### Mean nearest-neighbour distance, density and Fermi velocity of crystals of space group I4mm

Using Quantum ESPRESSO, I obtained the mean nearest-neighbour distance, density and Fermi velocity of 6 crystals of space group I4mm at the PBE level. These calculated values are listed in the table. Unlike the other columns, the mean atomic mass is not a result of the calculations but is fixed by the formula.

```
crystal,mean atomic mass (u),mean nearest-neighbour distance (Å),density (g/cm³),mean Fermi velocity (×10⁵ m/s)
SnP,75,2.64,5.45,12.97
TaSiGe,94,2.73,10.01,7.83
AlNiCu,50,2.48,6.80,6.36
AlCoAg,65,2.52,7.67,4.37
PdWSi,106,2.57,12.16,3.18
NiCuRh,75,2.54,9.98,2.78
```

- Crystals with a higher mean atomic mass tend to have a larger mean nearest-neighbour distance as well, although the trend is not strict.
- An exception is PdWSi: its mean atomic mass of 106 u is higher than that of SnP (75 u), but its mean nearest-neighbour distance is smaller, 2.57 Å compared with 2.64 Å.
- The calculated mean nearest-neighbour distance is smallest for AlNiCu, with 2.48 Å, and largest for TaSiGe, with 2.73 Å.